### A table of effective electron mass, lattice parameter c, electronic permittivity and birefringence for crystals of space group I4_1/a that contain oxygen

This table collects calculated effective electron mass, lattice parameter c, electronic permittivity and birefringence for 12 crystals of space group I4_1/a that contain oxygen, obtained with PBEsol in VASP.

| crystal | electron mass (mₑ) | c (Å) | electronic relative permittivity | birefringence, extraordinary less ordinary index |
|---|---|---|---|---|
| KTcO4 | 2.552 | 12.59 | 2.82 | 0.0468 |
| HfSnO4 | 0.377 | 10.49 | 5.08 | -0.0979 |
| CaTeO4 | 0.413 | 11.29 | 4.09 | 0.0136 |
| MoPbO4 | 0.960 | 11.96 | 5.50 | -0.1074 |
| ThGeO4 | 0.552 | 11.45 | 4.47 | 0.0045 |
| YAsO4 | 0.480 | 11.14 | 4.08 | -0.0435 |
| TlTcO4 | 1.154 | 12.77 | 4.31 | -0.0681 |
| CaSeO4 | 0.541 | 11.59 | 3.41 | -0.0250 |
| ZrGeO4 | 0.853 | 10.54 | 4.94 | -0.0612 |
| WPbO4 | 0.967 | 11.91 | 5.12 | -0.0733 |
| CaMoO4 | 2.669 | 11.31 | 4.08 | 0.0131 |
| LuVO4 | 2.073 | 10.95 | 5.36 | -0.1229 |

Crystals with a higher electronic permittivity mostly have a lower birefringence. An exception is CaTeO4, whose electronic permittivity of 4.09 is higher than that of CaSeO4 (3.41), while its birefringence, 0.0136, is higher than that of CaSeO4, -0.0250. KTcO4 has the highest birefringence in the table, 0.0468, and LuVO4 has the lowest, -0.1229.